The table below gives the defect formation energy, maximum shift of a host atom and gap between filled and empty levels of 10 point defects in crystals that contain rubidium, all calculated with PBEsol in GPAW 26.7.0.

```
crystal      crystal structure                                                      defect  defect formation energy (eV)  max. shift of a host atom (Å)  gap between filled and empty levels (eV)
RbF                  rock salt                                Rb vacancy, cell of 31 atoms                         5.675                           0.20                                       0.0
CsRbSnI6                 F-43m                                Rb vacancy, cell of 35 atoms                         3.836                           0.08                                       0.0
RbH                  rock salt                                Rb vacancy, cell of 31 atoms                         2.463                           0.21                                       0.0
Rb4MoS4                  P-43m                                 S vacancy, cell of 35 atoms                         3.104                           0.58                                       0.3
CsRbTeSe4                   Cm           Te-on-Se antisite (site 1 of 2), cell of 28 atoms                         0.237                           0.13                                       0.7
RbKTiCl6                 F-43m                          K-on-Rb antisite, cell of 36 atoms                         0.128                           0.03                                       2.1
CsRb3H4                  Pm-3m                         Cs-on-Rb antisite, cell of 32 atoms                        −0.022                           0.08                                       2.1
CsRbH2                    R-3m                         Rb-on-Cs antisite, cell of 28 atoms                         0.028                           0.09                                       2.3
Rb2Li2SeS               P2_1/m                           Se interstitial, cell of 25 atoms                         1.032                           1.20                                       2.6
Cs3Rb2I3Br2             I4/mmm  Br-on-I antisite (next to 2 Cs and 4 Rb), cell of 30 atoms                        −0.362                           0.17                                       3.7
```

- No crystal in the table exceeds the defect formation energy of the Rb vacancy in RbF, which is 5.675 eV, and none falls below that of the Br-on-I antisite in Cs3Rb2I3Br2, which is −0.362 eV.
- The defect formation energy and the gap between filled and empty levels broadly move in opposite directions: where the former is higher, the latter is usually smaller.
- Compared with the Cs-on-Rb antisite in CsRb3H4, the Se interstitial in Rb2Li2SeS has the higher defect formation energy (1.032 eV against −0.022 eV) and yet the larger gap between filled and empty levels (2.6 eV against 2.1 eV).

The defects are neutral, and their energies are for atoms exchanged with the pure elements.